### Table of shear modulus and elastic constant C33 for crystals of four elements

This table covers 12 crystals of four elements. Their shear modulus and elastic constant C33 were obtained from calculations with PBEsol in GPAW 26.7.0.

| crystal | structure | shear modulus (GPa) | C33 (GPa) |
|---|---|---|---|
| Rb2AlInSe4 | I-42m | 14 | 78.45 |
| Ga2InSbAs2 | P3m1 | 31 | 115.17 |
| LuZnAgP2 | P3m1 | 45 | 153.96 |
| SrLi2GeS4 | I-42m | 24 | 57.45 |
| ZnCd2Te2Se | P3m1 | 16 | 81.76 |
| KLiMgTe2 | I-4m2 | 8 | 36.37 |
| Na2Zn2SeC | P4mm | 23 | 34.46 |
| RbSn2AsBr2 | P-6m2 | 13 | 62.24 |
| YTaGe2O8 | I-4 | 82 | 298.22 |
| Ba2AuPtAs2 | P-6m2 | 33 | 88.97 |
| VCoNiSi3 | R3m | 96 | 350.74 |
| SnPb2SeS2 | I4/mmm | 31 | 147.19 |

Among the crystals listed, VCoNiSi3 has the highest shear modulus, at 96 GPa, and KLiMgTe2 the lowest shear modulus, at 8 GPa. Crystals with a higher shear modulus generally have a higher elastic constant C33 as well. Take Na2Zn2SeC and RbSn2AsBr2. The shear modulus of Na2Zn2SeC is higher, 23 GPa against 13 GPa, but its elastic constant C33, 34.46 GPa, is lower than that of RbSn2AsBr2, 62.24 GPa.